Computed electronic permittivity, effective electron mass and density for crystals of space group C2

The table lists the calculated electronic permittivity, effective electron mass and density of 11 crystals of space group C2, obtained at the PBEsol level with the unnamed plane-wave code. It should be kept in mind that such calculations could not settle whether all of these crystals were makeable, as some existed only on paper.

```
crystal       electronic relative permittivity  electron mass (mₑ)  density (g/cm³)
Be2Cd2Te3Se                              8.109               0.164              5.7
SiGe3Sn2N8                               6.227               0.192              5.8
Li2Al2TeSe3                              5.479               0.347              3.7
NaLi3H8N4                                2.690               0.520              1.3
Li2Ga2Se3S                               5.779               0.254              4.0
Na3LiH8N4                                2.602               0.465              1.4
Li2In2SeS3                               5.383               0.263              3.7
SiGe2SnO8                                2.966               0.529              3.8
Li2ZnSiSe2S2                             5.355               0.232              3.4
Ga3As2PO12                               3.017               0.486              4.0
Y2ScCuAg2O6                              5.444               0.657              5.6
```

Crystals with a larger effective electron mass mostly had a lower electronic permittivity. Not every pair followed this tendency. Y2ScCuAg2O6 had the larger effective electron mass (0.657 mₑ against 0.465 mₑ for Na3LiH8N4), yet its electronic permittivity was higher: 5.444 against 2.602. The expected order also failed to hold for Li2Al2TeSe3 and Li2ZnSiSe2S2. It was Li2Al2TeSe3 that had the larger effective electron mass, 0.347 mₑ against 0.232 mₑ, but the electronic permittivity of Li2Al2TeSe3 was higher, 5.479 against 5.355 for Li2ZnSiSe2S2. The effective electron mass ranged from 0.164 mₑ for Be2Cd2Te3Se to 0.657 mₑ for Y2ScCuAg2O6.